For 13 crystals of space group P-6m2 that contain molybdenum, the table gives formation energy and volume per atom. Everything in it was computed with PBEsol in Quantum ESPRESSO. The mean atomic mass column comes straight from the formula, not from the calculations.

| crystal | formation energy (eV/atom) | volume per atom (Å³) | mean atomic mass (u) |
|---|---|---|---|
| Li2TiMoO4 | −2.29 | 8.860 | 27.7 |
| Mg2MoC2F | −0.63 | 12.109 | 31.3 |
| Ti4MoN5 | −1.46 | 9.562 | 35.7 |
| CrMo2SiN4 | −0.43 | 8.854 | 41.0 |
| Li2HfMoO4 | −2.22 | 9.623 | 44.0 |
| TiMo2N3 | −1.02 | 9.744 | 47.0 |
| CrMo2N3 | −0.59 | 9.268 | 47.7 |
| Nb5MoN6 | −1.22 | 10.515 | 53.7 |
| RuMo2N3 | −0.20 | 9.937 | 55.8 |
| HfMo2N3 | −0.89 | 10.377 | 68.7 |
| Hf2Mo2CN3 | −0.90 | 10.874 | 75.4 |
| NiMo5 | 0.34 | 14.725 | 89.7 |
| CoRe6Mo | 0.07 | 14.124 | 159.0 |

As a rule, a larger volume per atom goes along with a higher mean atomic mass in this table, though it doesn't hold for every pair. A case that breaks the pattern is Mg2MoC2F. Its volume per atom is larger than that of CrMo2N3 (12.109 Å³ vs. 9.268 Å³), and still its mean atomic mass is lower, 31.3 u against 47.7 u for CrMo2N3. The volume per atom ranges from 8.854 Å³ for CrMo2SiN4 up to 14.725 Å³ for NiMo5.